## Calculated ionisation energy, minimum direct gap and electron affinity of films that contain cadmium

The table below lists the ionisation energy, minimum direct gap and electron affinity of 10 films that contain cadmium, all of which I calculated with revPBE in Quantum ESPRESSO. Before these calculations, I had relaxed the crystal structures with PBEsol.

| crystal | crystal structure | film | ionisation energy (eV) | minimum direct gap (eV) | electron affinity (eV) |
|---|---|---|---|---|---|
| MgCdSeS(11-20) | P3m1 | 8.3 Å | 6.165 | 2.5 | 3.69 |
| CdHgTeS(11-20) | – | 8 Å, Te at the surface | 5.296 | 1.5 | 3.80 |
| CdSb(001) | Pbca | 4.3 Å | 4.295 | 1.2 | 3.29 |
| ZnCdO2(010) | Pmc2_1 | 18.0 Å | 5.364 | 0.4 | 4.99 |
| ZnCdTe2(110) | – | 9 Å, Te at the surface | 5.141 | 1.7 | 3.41 |
| CdHgS2(11-20) | – | 8 Å, S at the surface | 5.798 | 1.4 | 4.36 |
| ZnCdTeSe(110) | – | 9 Å, Se at the surface | 5.351 | 1.4 | 3.97 |
| CdTe(110) | zinc blende | 9.3 Å | 5.153 | 1.6 | 3.59 |
| ZnCdTeS(110) | – | 9 Å, S at the surface | 5.401 | 1.2 | 4.22 |
| CdHgSeS(11-20) | – | 8 Å, Se at the surface | 5.610 | 1.4 | 4.21 |

The electron affinity ranges from 3.29 eV for CdSb(001) to 4.99 eV for ZnCdO2(010). In general I found that a higher ionisation energy goes together with a larger electron affinity, but not in every case. An example that breaks the pattern is MgCdSeS(11-20) compared with ZnCdO2(010). Its ionisation energy (6.165 eV) is higher than that of ZnCdO2(010) (5.364 eV), and still its electron affinity (3.69 eV) is smaller than the 4.99 eV of ZnCdO2(010). A similar ionisation energy does not mean a similar electron affinity here. CdHgTeS(11-20) and ZnCdO2(010) have ionisation energies of 5.296 eV and 5.364 eV, but electron affinities of 3.80 eV and 4.99 eV.